Comparing gap between filled and empty levels and outward shift of the neighbours across point defects in crystals that contain carbon

The table lists the gap between filled and empty levels and outward shift of the neighbours of 9 point defects in crystals that contain carbon. All values were calculated with PBE in VASP.

```
crystal	crystal structure	defect	gap between filled and empty levels (eV)	mean outward shift of neighbours (Å)
Na2PtC2	P-3m1	Na vacancy, cell of 29 atoms	0.000	0.1
SiC	I-4m2	Si vacancy, +1% biaxial strain in the (001) plane, cell of 31 atoms	0.000	0.2
Si4Ge5Sn2C	Cm	Ge vacancy (site 2 of 5), cell of 23 atoms	0.000	-0.5
HfSiC2	R3m	Hf vacancy, cell of 27 atoms	0.000	0.0
Al6C3N2	R-3m	C vacancy (4-fold site), cell of 32 atoms	0.000	-0.1
BaCd2SeC	P3m1	Se-on-Cd antisite (7-fold site), −1% biaxial strain in the (0001) plane, cell of 30 atoms	0.034	0.9
LiC	Immm	Li-on-C antisite, cell of 32 atoms	0.308	-0.2
GeSiC2	R3m	Si-on-C antisite (site 2 of 2), cell of 28 atoms	0.394	0.3
SiCO4	C222_1	O vacancy (site 2 of 2), cell of 23 atoms	5.856	-0.2
```

We see no clear link between the gap between filled and empty levels and the outward shift of the neighbours here.